Density and volume per atom of crystals of space group P3m1 that contain nitrogen

For 12 crystals of space group P3m1 that contain nitrogen, we calculated the density and volume per atom with PET-OMat-S+D3(BJ), using UPET. The results are collected in the following table. No calculation is involved in the mean atomic mass. It is fixed by the formula.

```
crystal,density (g/cm³),volume per atom (Å³),mean atomic mass (u)
TiZnN2,5.540,10.586,35.3
Al5GaN6,3.773,10.586,24.1
AlGa2N3,5.181,11.135,34.7
AlGa5N6,5.616,11.325,38.3
Al2InN3,4.828,12.084,35.1
YAl3N4,3.877,12.094,28.2
ScAl2InN4,4.427,12.648,33.7
InAlN2,5.437,12.965,42.5
AlGa2In3N6,6.146,13.396,49.6
SiPbN2,7.326,14.920,65.8
SiGePb2N4,7.584,15.631,71.4
Al3AsPN,3.201,17.367,33.5
```

Crystals with a higher mean atomic mass mostly have a higher density as well. An exception: Al2InN3 has a mean atomic mass of 35.1 u and AlGa2N3 one of 34.7 u, so the mean atomic mass of Al2InN3 is higher. Even so, the density of Al2InN3 (4.828 g/cm³) is lower than that of AlGa2N3 (5.181 g/cm³). Although the atoms of Al2InN3 are heavier, it is the less dense of the two. The reason is that they take up more room: a volume per atom of 12.084 Å³ against 11.135 Å³ for AlGa2N3. Density is mean atomic mass over volume per atom, so the extra room more than makes up for the heavier atoms. Of all crystals here, Al3AsPN comes out with the lowest density, 3.201 g/cm³. At the other end is SiGePb2N4, with 7.584 g/cm³.